**Crystals that contain beryllium: band gaps**

We compute the band gaps of 11 crystals that contain beryllium with PBEsol, using FLEUR, and collect the results in the table. We derive the mean atomic mass from the formula, not from the calculations.

```
crystal       structure  band gap (eV)  mean atomic mass (u)
La2Be3As4         P-6m2          0.000                    67
Be2CdN2           P-3m1          1.315                    32
BeWO4             F-43m          4.643                    43
MgBe2N2           P-3m1          3.998                    14
Zn3BeTe4            R3m          1.590                    89
Be2Os          P6_3/mmc          0.000                    69
ZnBeTeSe            R3m          1.426                    70
BeO         zinc blende          6.686                    13
BeS            wurtzite          3.443                    21
MnBe3Au3Hg           R3          0.000                   109
ZnBeSe2           P-4m2          2.358                    58
```

Where the mean atomic mass is higher, the band gap is usually smaller. One exception involves Zn3BeTe4 and La2Be3As4. The mean atomic mass of Zn3BeTe4 is higher (89 u against 67 u), but its band gap is larger (1.590 eV against 0.000 eV).